Volume per atom and density for a set of crystals that contain arsenic

The values in the table below are the volume per atom and density of 20 crystals that contain arsenic, calculated with PBE using CP2K 2026.2. Unlike the other columns, the mean atomic mass was not calculated but simply taken from the formula.

| crystal | structure | mean atomic mass (u) | volume per atom (Å³) | density (g/cm³) |
|---|---|---|---|---|
| TiCoAs | half-Heusler | 61 | 14.76 | 6.8 |
| Fe2Cu2SbAs | P4mm | 73 | 15.46 | 7.8 |
| Hf3Ru3BiAs2 | P3 | 133 | 17.86 | 12.4 |
| TiSiAs2O | Cm | 48 | 17.90 | 4.5 |
| FeSbAs | Pmn2_1 | 84 | 18.06 | 7.7 |
| LaYRu4As4 | C2/m | 93 | 18.51 | 8.4 |
| SrNi2As2 | I4/mmm | 71 | 18.51 | 6.4 |
| Al8AsP7 | Pmm2 | 32 | 21.22 | 2.5 |
| Al2GaAsP2 | Imm2 | 43 | 21.84 | 3.3 |
| AlIn4As3N2 | R3m | 74 | 22.74 | 5.4 |
| Cd2SiGeAs4 | I-4 | 78 | 25.77 | 5.0 |
| Ga3SbAs2 | P3m1 | 80 | 26.00 | 5.1 |
| Ga2In2As3P | P3m1 | 78 | 26.14 | 5.0 |
| ScAlAs2 | R3m | 55 | 26.17 | 3.5 |
| Sc2Ga2SbAsP2 | Pmm2 | 61 | 26.51 | 3.8 |
| AlInAs2 | R3m | 73 | 26.57 | 4.6 |
| Al2InSbAs2 | I-4m2 | 73 | 27.75 | 4.4 |
| SrCaAsBr | P4/mmm | 71 | 30.06 | 3.9 |
| Sr3BiAs | Pm-3m | 109 | 41.22 | 4.4 |
| Cs2Cd3As2Se | P6/mmm | 104 | 62.39 | 2.8 |

The volume per atom and the density broadly run against each other here, so that a larger volume per atom usually comes with a lower density. Not every pair fits, though. AlInAs2 has a volume per atom of 26.57 Å³ and Al8AsP7 one of 21.22 Å³, so AlInAs2 is the one with the larger volume per atom, and still its density of 4.6 g/cm³ is higher than the 2.5 g/cm³ of Al8AsP7.

The higher density of AlInAs2 compared with Al8AsP7, despite its larger volume per atom, comes down to atomic mass. Its atoms weigh 73 u on average, against 32 u for Al8AsP7, and since density is mean atomic mass over volume per atom, that is the whole explanation. A further case is AlIn4As3N2 set against TiSiAs2O. Even though the volume per atom of AlIn4As3N2 (22.74 Å³) is larger than that of TiSiAs2O (17.90 Å³), its density is higher, at 5.4 g/cm³ compared with 4.5 g/cm³ for TiSiAs2O. Density is the mean atomic mass divided by the volume per atom, so the larger volume per atom of AlIn4As3N2 is outweighed by its heavier atoms, 74 u on average against 48 u for TiSiAs2O. That is why AlIn4As3N2 ends up the denser of the two. Although the volume per atom of Hf3Ru3BiAs2 (17.86 Å³) is close to that of FeSbAs (18.06 Å³), the two crystals are quite far apart in density, with 12.4 g/cm³ against 7.7 g/cm³. The largest volume per atom belongs to Cs2Cd3As2Se and the smallest volume per atom belongs to TiCoAs, with values of 62.39 Å³ and 14.76 Å³.